# Crystals of space group C2 that contain oxygen with their calculated Young's modulus, effective electron mass, lattice parameter c and minimum optical phonon frequency

This table gives calculated Young's modulus, effective electron mass, lattice parameter c and minimum optical phonon frequency for 9 crystals of space group C2 that contain oxygen. The method is PBE, and the calculations were done in the unnamed plane-wave code.

| crystal | Young's modulus (GPa) | electron mass (mₑ) | c (Å) | min. optical phonon at Γ (cm⁻¹) |
|---|---|---|---|---|
| GeC2O6 | 187.04 | 0.8 | 4.94 | 149.1 |
| ScGaSi2O7 | 180.30 | 0.6 | 4.69 | 144.9 |
| SrAg4PbO4 | 29.64 | 0.7 | 6.41 | 42.0 |
| YScSi2O7 | 166.18 | 2.1 | 4.73 | 121.5 |
| ScInSi2O7 | 171.29 | 0.5 | 4.75 | 124.7 |
| MgHfSi2O7 | 173.55 | 0.6 | 4.76 | 86.3 |
| Zr2GeO6 | 22.13 | 0.7 | 6.45 | 67.0 |
| MgSi2SnO7 | 175.35 | 0.4 | 4.73 | 98.8 |
| InB3O6 | 60.40 | 0.6 | 6.58 | 127.6 |

In most pairs of crystals, the one with the higher minimum optical phonon frequency also has the higher Young's modulus. InB3O6 and MgHfSi2O7 go against this. Although InB3O6 has the higher minimum optical phonon frequency of the two (127.6 cm⁻¹ and 86.3 cm⁻¹), its Young's modulus of 60.40 GPa is lower than the 173.55 GPa of MgHfSi2O7. At one end of the minimum optical phonon frequency column stands GeC2O6 with 149.1 cm⁻¹. At the other end stands SrAg4PbO4 with 42.0 cm⁻¹.